The table lists the mean nearest-neighbour distance, Young's modulus, band gap and bulk modulus of 9 crystals that contain tin, calculated with HSE06 in the unnamed code.

| crystal | mean nearest-neighbour distance (Å) | Young's modulus (GPa) | band gap (eV) | bulk modulus (GPa) |
|---|---|---|---|---|
| PdSn2 (fluorite) | 2.799 | 66.3 | 0.0 | 90.6 |
| RhSn2 (fluorite) | 2.736 | 94.2 | 0.0 | 117.8 |
| BaSnO3 (cubic perovskite) | 2.231 | 252.8 | 2.6 | 159.8 |
| Ba2TiSnO6 (Fm-3m) | 2.162 | 270.2 | 4.6 | 172.7 |
| Ge3Sn3N8 (Imm2) | 1.986 | 325.3 | 1.9 | 217.9 |
| SiGe2Sn3N8 (Cm) | 1.953 | 339.3 | 2.1 | 225.8 |
| Si2GeSn3N8 (Cm) | 1.907 | 328.0 | 2.5 | 236.9 |
| SnO2 (fluorite) | 2.186 | 182.0 | 1.8 | 238.9 |
| Si3Sn3N8 (Imm2) | 1.893 | 332.8 | 2.9 | 244.7 |

As a rule, a larger mean nearest-neighbour distance goes with a lower Young's modulus, though the pattern is not strict. One counterexample is BaSnO3, whose mean nearest-neighbour distance of 2.231 Å is larger than that of SnO2 (2.186 Å), although its Young's modulus, 252.8 GPa, is higher than the 182.0 GPa of SnO2. The 4 crystals that contain nitrogen have a mean Young's modulus of 331.4 GPa, compared with 173.1 GPa for the others.